## Table of density of states near the Fermi level and Fermi velocity for crystals of space group Cmcm

The table lists density of states near the Fermi level and Fermi velocity for 6 crystals of space group Cmcm, calculated with PBE in GPAW. The geometries come from an earlier PBEsol relaxation. Unlike the other columns, the mean atomic mass follows from the formula alone.

| crystal | DOS within 0.2 eV of the Fermi level (states/eV per atom) | mean atomic mass (u) | mean Fermi velocity (×10⁵ m/s) |
|---|---|---|---|
| TaB | 0.2 | 95.9 | 6.6 |
| NbB | 0.2 | 51.9 | 6.0 |
| NiB | 0.3 | 34.8 | 4.8 |
| VB | 0.3 | 30.9 | 4.0 |
| BaGe | 0.3 | 105.0 | 3.3 |
| BaSn | 0.4 | 128.0 | 3.3 |

Where the Fermi velocity is higher, the density of states near the Fermi level is usually lower. The Fermi velocity grows steadily down the group (VB 4.0 ×10⁵ m/s, NbB 6.0 ×10⁵ m/s, TaB 6.6 ×10⁵ m/s).